For 11 crystals that contain sulfur, the minimum direct gap, volume per atom and density were calculated with SCAN, using GPAW. The values are collected below. Mean atomic masses are given for comparison. They follow from the formula and are not an output of the calculations.

| crystal | structure | minimum direct gap (eV) | volume per atom (Å³) | density (g/cm³) | mean atomic mass (u) |
|---|---|---|---|---|---|
| KS | P-62m | 2.135 | 29.906 | 2.0 | 35.6 |
| Cd2TeS | P3m1 | 0.389 | 29.615 | 5.4 | 96.1 |
| YAgTeS | Pmm2 | 0.901 | 25.604 | 5.8 | 89.1 |
| InCdPS | R3m | 1.099 | 25.275 | 4.8 | 72.6 |
| MgSn2SeS2 | I4/mmm | 0.897 | 23.741 | 4.7 | 67.5 |
| NaS | P-62m | 2.033 | 22.151 | 2.1 | 27.5 |
| CdZnS2 | P-4m2 | 1.879 | 22.037 | 4.6 | 60.5 |
| GaCuS2 | I-42d | 1.128 | 18.681 | 4.4 | 49.3 |
| LiS | P-62m | 1.808 | 16.951 | 1.9 | 19.5 |
| Hf2Si2SO7 | Cm | 4.159 | 12.117 | 6.4 | 46.4 |
| B2CS | I-42d | 1.632 | 8.774 | 3.1 | 16.4 |

Crystals with a larger minimum direct gap mostly have a lower mean atomic mass, though not in every case. This does not hold for Hf2Si2SO7 against B2CS. With 4.159 eV its minimum direct gap is larger than the 1.632 eV of B2CS, but its mean atomic mass is higher: 46.4 u compared with 16.4 u. Of the crystals in the table, Hf2Si2SO7 has the largest minimum direct gap, 4.159 eV, and Cd2TeS the smallest, 0.389 eV.